### Crystals of three elements and their maximum atomic spin moments

Calculations with PBEsol in Quantum ESPRESSO 7.5 provided the maximum atomic spin moments for the 14 crystals of three elements in the following table. The mean atomic mass is not a result of the calculations but follows directly from the formula.

```
crystal    structure  mean atomic mass (u)  max. spin moment of an atom (μB)
Co2SiO4       spinel                 29.99                               2.5
Fe2AsO5     I4_1/amd                 33.33                               3.5
GaFe2O4         Imma                 35.06                               3.3
MnCoS2         P-3m1                 44.50                               2.4
Cd2Co3O5       I-4m2                 48.16                               2.4
CrGaP          P-62m                 50.90                               0.4
Zn2Re2O7       Fd-3m                 55.92                               0.3
Co4SiGe       Pmc2_1                 56.07                               0.5
MnFeNi2         Imm2                 57.04                               2.2
InFe3C         Pm-3m                 58.87                               1.1
Co2NiPd       P2_1/m                 70.74                               1.8
Cs2NiO2       I4/mmm                 71.30                               1.2
MnNi2Sb     P4_2/mmc                 73.52                               3.6
Fe3Ni3Pt2       Pmmm                 91.72                               2.9
```

Sorting the entries by maximum atomic spin moment gives no recognizable pattern in the mean atomic mass. Of all entries, MnNi2Sb has the largest maximum atomic spin moment (3.6 μB) and Zn2Re2O7 the smallest (0.3 μB).